Mean nearest-neighbour distance and formation energy across a set of crystals that contain silver

Using UPET with PET-MAD-S 1.6, the mean nearest-neighbour distance and formation energy were calculated for 11 crystals that contain silver, and the results are collected in the table below. It should be said that the mean atomic mass is taken from the formula and not from the calculations.

| crystal | mean nearest-neighbour distance (Å) | formation energy (eV/atom) | mean atomic mass (u) |
|---|---|---|---|
| K5AgTe3 (P-62m) | 3.15 | -0.977 | 76.2 |
| Ag2AuSn (Heusler) | 2.92 | 0.061 | 132.9 |
| AgBi (NiAs type) | 2.90 | 0.144 | 158.4 |
| Ag3Au2 (R-3m) | 2.90 | -0.040 | 143.5 |
| Ag3Bi2SbSe6 (P-3m1) | 2.89 | -0.285 | 111.4 |
| ZnInAg6 (P4/mmm) | 2.87 | -0.020 | 103.4 |
| SrAgSeCl (P4/nmm) | 2.86 | -1.655 | 77.5 |
| Na4Ag2SbAs (Amm2) | 2.84 | -0.458 | 63.0 |
| TiAlAgPd (F-43m) | 2.73 | -0.281 | 72.3 |
| Zn2AlAgS4 (I-42m) | 2.31 | -0.967 | 49.2 |
| Ag2PtF6 (P-3m1) | 2.08 | -1.458 | 58.3 |

- Among these crystals, the mean nearest-neighbour distance is largest for K5AgTe3 (3.15 Å) and smallest for Ag2PtF6 (2.08 Å).
- As a rough trend, the mean nearest-neighbour distance is larger for crystals whose mean atomic mass is higher.
- Ag3Bi2SbSe6 and K5AgTe3 go against this tendency. Ag3Bi2SbSe6 has the higher mean atomic mass of the two (111.4 u against 76.2 u), but its mean nearest-neighbour distance (2.89 Å) is smaller than that of K5AgTe3 (3.15 Å).